# Crystals of space group P-4m2: effective electron mass, elastic constant C11, Poisson's ratio and elastic constant C12

Here are effective electron mass, elastic constant C11, Poisson's ratio and elastic constant C12 for 12 crystals of space group P-4m2. All values come from PBE calculations run in VASP.

| crystal | electron mass (mₑ) | C11 (GPa) | Poisson's ratio | C12 (GPa) |
|---|---|---|---|---|
| AlBN2 | 0.425 | 544.96 | 0.220 | 41 |
| InBN2 | 0.141 | 373.72 | 0.273 | 69 |
| GaAlN2 | 0.239 | 366.69 | 0.247 | 43 |
| ScInN2 | 0.265 | 219.24 | 0.345 | 66 |
| YGaN2 | 0.215 | 208.85 | 0.371 | 60 |
| GaBAs2 | 0.248 | 177.88 | 0.203 | 24 |
| AlGaIn2P4 | 0.104 | 128.17 | 0.264 | 27 |
| GaInP2 | 0.067 | 125.23 | 0.255 | 24 |
| Al3GaSb2P2 | 0.144 | 119.70 | 0.258 | 25 |
| Al4BiSb3 | 0.049 | 88.35 | 0.256 | 19 |
| Na2LiInP2 | 0.080 | 86.92 | 0.248 | 8 |
| Cd2SeS | 0.081 | 76.00 | 0.353 | 29 |

Of all crystals in the table, AlBN2 has the largest effective electron mass (0.425 mₑ) and Al4BiSb3 the smallest effective electron mass (0.049 mₑ). There is a general tendency for a larger effective electron mass to come with a higher elastic constant C11. Not every pair follows it. For GaBAs2 the effective electron mass is 0.248 mₑ and for InBN2 it is 0.141 mₑ, but the elastic constant C11 of GaBAs2 (177.88 GPa) is lower than that of InBN2 (373.72 GPa). Splitting the table: the 5 crystals that contain nitrogen average 0.257 mₑ in effective electron mass, the rest 0.110 mₑ.